# Crystals that contain cerium: calculated Fermi velocity and maximum atomic spin moment

The table below lists the Fermi velocity and maximum atomic spin moment of 6 crystals that contain cerium, all calculated with LDA in VASP.

\begin{tabular}{lrr}
\hline
crystal & mean Fermi velocity (×10⁵ m/s) & max. spin moment of an atom (μB) \\
\hline
CeTe (zinc blende) & 0.43 & 1.21 \\
CeTe (CsCl type) & 1.01 & 0.96 \\
CeTe (rock salt) & 1.03 & 0.67 \\
Ce3Sn (Cu3Au type) & 1.33 & 0.37 \\
Ce3In (Cu3Au type) & 1.26 & 0.27 \\
CsCeO2 (P4/mmm) & 1.14 & 0.23 \\
\hline
\end{tabular}

Of the crystals in the table, Ce3Sn had the highest Fermi velocity, at 1.33 ×10⁵ m/s, and CeTe (zinc blende) the lowest Fermi velocity, at 0.43 ×10⁵ m/s. Crystals with a larger maximum atomic spin moment mostly had a lower Fermi velocity. Ce3Sn did not follow this tendency. Its maximum atomic spin moment was larger than that of CsCeO2 (0.37 μB against 0.23 μB), yet its Fermi velocity was higher, at 1.33 ×10⁵ m/s against 1.14 ×10⁵ m/s.